The density of states near the Fermi level and surface energy given here for 15 films with (11-20) faces are results of PBE calculations carried out with VASP 6.6.1.

\begin{tabular}{lrrrr}
\hline
crystal & crystal structure & film & DOS within 0.2 eV of the Fermi level (states/eV per atom) & surface energy (J/m²) \\
\hline
NiPd(11-20) & WC type & 5.4 Å & 1.7 & 1.59 \\
NbVN2(11-20) & P-6m2 & 4.3 Å & 0.9 & 2.80 \\
TiWCN(11-20) & P3m1 & 8.7 Å & 0.6 & 3.00 \\
TaC(11-20) & P6\_3/mmc & 3.7 Å & 0.6 & 2.21 \\
FeNiPt(11-20) & P3m1 & 6.7 Å & 1.0 & 1.93 \\
TaNbC2(11-20) & P-6m2 & 4.7 Å & 0.8 & 3.22 \\
NbN(11-20) & NiAs type & 10.4 Å & 0.4 & 2.53 \\
CaGa2(11-20) & P6/mmm & 4.3 Å & 0.8 & 0.87 \\
HfNbCN(11-20) & R3m & 4.8 Å & 0.5 & 2.94 \\
CoPdSeO(11-20) & R3m & 6.3 Å & 0.6 & 0.51 \\
WSiN2(11-20) & P3m1 & 8.7 Å & 0.1 & 1.79 \\
HfVWC3(11-20) & P3m1 & 4.7 Å & 0.6 & 2.96 \\
Si5C3(11-20) & R3m & 7.9 Å & 0.3 & 1.39 \\
TiNiSi4(11-20) & R-3m & 3.7 Å & 0.5 & 1.41 \\
Al2In2CoAu(11-20) & R-3m & 6.3 Å & 0.6 & 0.96 \\
\hline
\end{tabular}

The highest density of states near the Fermi level in the table is found for NiPd(11-20) (1.7 states/eV per atom), the lowest for WSiN2(11-20) (0.1 states/eV per atom). Sorting by the surface energy does not bring the density of states near the Fermi level into any recognisable order. Crystals that contain nickel, 3 in number, have a mean density of states near the Fermi level of 1.1 states/eV per atom. For the others the mean is 0.6 states/eV per atom.